For 9 crystals that contain cadmium, the band gaps were calculated with GLLB-SC, using GPAW 26.7.0, and are summarised in the table. Structures relaxed previously with HSE06 were used for these calculations. The column of mean atomic mass is derived from the chemical formula alone.

| crystal | structure | mean atomic mass (u) | band gap (eV) |
|---|---|---|---|
| CdCN2 | R-3m | 38.11 | 3.986 |
| CdTiO3 | I4/mcm | 41.65 | 3.611 |
| Cd2HgC3N6 | C2/m | 45.46 | 2.545 |
| CdZnS2 | I-42d | 60.48 | 2.776 |
| CdS | wurtzite | 72.23 | 2.384 |
| CdSe | wurtzite | 95.69 | 1.449 |
| CdSe | zinc blende | 95.69 | 1.377 |
| CdSiSb2 | I-42d | 96.00 | 0.613 |
| CdTe | zinc blende | 120.00 | 1.326 |

For CdCN2, a band gap of 3.986 eV is obtained, the largest in the table. The smallest, 0.613 eV, is obtained for CdSiSb2. A higher mean atomic mass mostly goes with a smaller band gap. One departure from this is found for CdZnS2 compared with Cd2HgC3N6. The mean atomic mass is higher for CdZnS2 (60.48 u against 45.46 u), but the band gap is larger (2.776 eV against 2.545 eV).